Calculations with PBE in Quantum ESPRESSO give the formation energy and band gap of 10 crystals of space group I4mm that contain chlorine, collected in the table below. The mean atomic mass is not a result of the calculations. It follows directly from the chemical formula.

| crystal | formation energy (eV/atom) | mean atomic mass (u) | band gap (eV) |
|---|---|---|---|
| BaCu2PCl | -0.83 | 66.2 | 0.0 |
| Cs2InBiBr5Cl | -1.33 | 102.5 | 0.9 |
| K2ReICl5 | -1.22 | 63.2 | 1.0 |
| Cs2InBiBrCl5 | -1.44 | 84.7 | 1.4 |
| Cs2ScInBrCl5 | -1.88 | 68.3 | 2.7 |
| Cs2YInBrCl5 | -1.94 | 72.7 | 3.5 |
| Y4Br3ClO4 | -3.01 | 57.9 | 4.7 |
| Y4BrCl3O4 | -3.07 | 50.5 | 4.9 |
| Ba3SrCl4F4 | -3.28 | 59.8 | 5.5 |
| BaSr3Cl4F4 | -3.26 | 51.5 | 5.8 |

Where the formation energy is higher, the band gap is mostly smaller. Not every pair fits. With a formation energy of -1.22 eV/atom, K2ReICl5 is ahead of Cs2InBiBr5Cl at -1.33 eV/atom, but its band gap of 1.0 eV is larger than the 0.9 eV of Cs2InBiBr5Cl. On average, the band gap comes to 4.4 eV for the 3 crystals that contain yttrium, and to 2.5 eV for the rest.